**Progress table: Fermi velocities of crystals that contain zinc**

In this round I calculated Fermi velocities for 19 crystals that contain zinc using FLEUR with WC, and I list the values here. I did not relax the structures in this step. They come from an earlier relaxation with PBE. I list the mean atomic mass for reference. It comes from the chemical formula, not from the calculations.

```
crystal,structure,mean atomic mass (u),mean Fermi velocity (×10⁵ m/s)
Zn2PbBi,Pm,137,9.4
ZnNiBi2,P-3m1,136,6.2
ZnCdTe2,R-3m,108,5.3
Zr2HfZn,Heusler,107,2.9
LaZn,CsCl type,102,4.0
ZnGeTe2,R-3m,98,7.0
ZnInNiSb,P3m1,90,7.7
ZnAg,CsCl type,87,14.0
LiZn2Tl,I4/mmm,86,10.9
YZn,CsCl type,77,3.0
Zn2CuAg,P4/mmm,76,11.9
Zn2CoAg,P4/mmm,74,4.7
Zn2CoMo,P4/mmm,71,2.5
ZnCu,CsCl type,64,13.4
MnZn,CsCl type,60,3.0
LiZn2Ru,Heusler,60,5.0
ZnAl2,P-3m1,40,12.8
LiZn,Fd-3m,36,9.9
LiZnB2,P-6m2,23,10.3
```

The Fermi velocity ranges from 2.5 ×10⁵ m/s for Zn2CoMo to 14.0 ×10⁵ m/s for ZnAg. Knowing the mean atomic mass of a crystal here tells me little about its Fermi velocity. YZn and Zn2CuAg have nearly the same mean atomic mass (77 u and 76 u), yet their Fermi velocity differs clearly, at 3.0 ×10⁵ m/s against 11.9 ×10⁵ m/s.